We calculated the mean nearest-neighbour distance and band gap of 9 crystals of space group P3m1 with r2SCAN+D4, using VASP 6.6.1. The table collects the results. The mean atomic mass is not a calculated result. It follows from the formula.

```json
[
  {"crystal": "Hg4Te3Se", "mean nearest-neighbour distance (Å)": 2.774, "band gap (eV)": 0.00, "mean atomic mass (u)": 158.0},
  {"crystal": "Cd2HgSe3", "mean nearest-neighbour distance (Å)": 2.653, "band gap (eV)": 0.30, "mean atomic mass (u)": 110.4},
  {"crystal": "Cd2SeS", "mean nearest-neighbour distance (Å)": 2.567, "band gap (eV)": 1.23, "mean atomic mass (u)": 84.0},
  {"crystal": "MgCd2S3", "mean nearest-neighbour distance (Å)": 2.487, "band gap (eV)": 2.08, "mean atomic mass (u)": 57.6},
  {"crystal": "ZnCdSe2", "mean nearest-neighbour distance (Å)": 2.498, "band gap (eV)": 1.25, "mean atomic mass (u)": 83.9},
  {"crystal": "AlInP2", "mean nearest-neighbour distance (Å)": 2.407, "band gap (eV)": 1.78, "mean atomic mass (u)": 50.9},
  {"crystal": "Cd6TeSe3S2", "mean nearest-neighbour distance (Å)": 2.610, "band gap (eV)": 0.40, "mean atomic mass (u)": 91.9},
  {"crystal": "ZnCdTe2", "mean nearest-neighbour distance (Å)": 2.690, "band gap (eV)": 1.26, "mean atomic mass (u)": 108.2},
  {"crystal": "Mg4Te3Se", "mean nearest-neighbour distance (Å)": 2.697, "band gap (eV)": 2.66, "mean atomic mass (u)": 69.9}
]
```

The band gap ranges from 0.00 eV for Hg4Te3Se up to 2.66 eV for Mg4Te3Se. Crystals with a larger band gap mostly have a lower mean atomic mass. Compare ZnCdTe2 and Cd2SeS. The band gap of ZnCdTe2 is larger, 1.26 eV against 1.23 eV, but its mean atomic mass is higher: 108.2 u against 84.0 u. Compare Mg4Te3Se with AlInP2 as well. The band gap is larger for Mg4Te3Se (2.66 eV) than for AlInP2 (1.78 eV), and still the mean atomic mass of Mg4Te3Se is higher: 69.9 u against 50.9 u.